## Crystals that contain platinum: Poisson's ratio and volume per atom

We calculate the Poisson's ratio and volume per atom of 9 crystals that contain platinum. We use EAM and run the calculations in LAMMPS 22 Jul 2025. The table below shows the results. Mean atomic mass is a property of the formula. It is not an output of the calculations.

```
crystal              Poisson's ratio  mean atomic mass (u)  volume per atom (Å³)
CoNi6Pt (Fm-3m)                0.330                    76                 11.13
Fe3Ni4Pt (I4/mmm)              0.352                    75                 11.23
Fe3Co3Ni3PdPt2 (Pm)            0.370                    85                 11.87
Co3NiPdPt (Pmm2)               0.363                    89                 12.32
Ni2PdPt (P4/mmm)               0.363                   105                 12.80
CoNiPdPt (Pm)                  0.369                   105                 12.86
CoNiPdPt (P2/m)                0.367                   105                 12.92
TiCoPtMo (F-43m)               0.388                    99                 15.01
TaCuAgPt (Pmmm)                0.391                   137                 15.66
```

As a rule, a larger volume per atom comes with a higher Poisson's ratio. The rule is a tendency, not a law. Fe3Co3Ni3PdPt2 has a volume per atom of 11.87 Å³ and a Poisson's ratio of 0.370. Ni2PdPt has a larger volume per atom, 12.80 Å³. Its Poisson's ratio, 0.363, is nonetheless lower. This pair goes against the trend. The Poisson's ratio ranges from 0.330 for CoNi6Pt to 0.391 for TaCuAgPt.